# Table of crystals of two elements with computed density and volume per atom

Here we have 12 crystals of two elements. Their density and volume per atom were computed with PBEsol, using VASP 6.6.1. Unlike the other columns, the mean atomic mass needs no calculation, since the formula fixes it.

| crystal | structure | mean atomic mass (u) | density (g/cm³) | volume per atom (Å³) |
|---|---|---|---|---|
| SiC | CsCl type | 20.05 | 3.7 | 8.99 |
| Al2O3 | R3m | 20.39 | 3.7 | 9.09 |
| CoO | R3m | 37.47 | 5.9 | 10.50 |
| ZrB | rock salt | 51.02 | 5.9 | 14.37 |
| AlCu3 | Cu3Au type | 54.41 | 7.5 | 12.02 |
| WO3 | P4/nmm | 57.96 | 6.9 | 13.93 |
| YbAl3 | Cu3Au type | 63.50 | 5.8 | 18.30 |
| PbH2 | I4_1/amd | 69.74 | 6.5 | 17.84 |
| BBi | rock salt | 109.89 | 10.4 | 17.63 |
| PdTe | NiAs type | 117.01 | 9.2 | 21.01 |
| FePt | P4/mmm | 125.46 | 15.5 | 13.41 |
| Pt2B | P6_3/mmc | 133.66 | 17.7 | 12.55 |

On the whole, the mean atomic mass follows the density: a crystal with a higher density usually has a higher mean atomic mass. The tendency does not hold for AlCu3 compared with YbAl3. Although the density of AlCu3 is higher, at 7.5 g/cm³ against 5.8 g/cm³, its mean atomic mass of 54.41 u is lower than the 63.50 u of YbAl3. Density depends on both mass and volume. For YbAl3 the heavier atoms are outweighed by the larger volume per atom, 18.30 Å³ compared with 12.02 Å³ for AlCu3, so YbAl3 ends up less dense.